# Calculated density and mean nearest-neighbour distance of crystals of space group Cmmm

The table below gives the density and mean nearest-neighbour distance of 18 crystals of space group Cmmm, calculated with MACE-MPA-0 in MACE 0.3.16. The mean atomic mass requires no calculation, being determined by the formula.

```
crystal     mean atomic mass (u)  density (g/cm³)  mean nearest-neighbour distance (Å)
Hf4CN                     123.33            12.83                               2.2524
ZrTa3C4                    85.26            12.23                               2.2420
Co3Ni2Ru5                  79.95            10.68                               2.5909
NiCu                       61.12             8.85                               2.4591
Fe3Co                      56.62             8.01                               2.4642
La11In9Ni4                116.51             7.09                               3.0513
Al3Ni5                     46.80             6.67                               2.4446
SiSn3O8                    42.68             6.27                               1.9239
VBiN2F2                    54.32             6.19                               1.9964
GdNbO4                     52.36             6.18                               2.0557
La2YAl3O9                  39.44             6.05                               2.0398
TaBiS4                     86.36             5.80                               2.4937
MgCdSn2Se4                 86.25             5.68                               2.8804
VSnO4                      38.94             5.67                               1.9737
ZrTi3C4                    35.36             5.34                               2.1972
GeSnSe4                    84.54             5.33                               2.6280
Ti2CN                      30.44             5.14                               2.1284
ZrTiO4                     33.85             4.69                               2.0058
```

The largest mean nearest-neighbour distance in the table belongs to La11In9Ni4, at 3.0513 Å, and the smallest to SiSn3O8, at 1.9239 Å. Where the mean nearest-neighbour distance is larger, the mean atomic mass is generally higher too. Co3Ni2Ru5 is an exception: its mean nearest-neighbour distance is larger than that of Hf4CN (2.5909 Å against 2.2524 Å), yet its mean atomic mass is lower (79.95 u against 123.33 u). Compare Hf4CN and ZrTa3C4: the mean nearest-neighbour distance differs little (2.2524 Å against 2.2420 Å), while the mean atomic mass differs markedly (123.33 u against 85.26 u).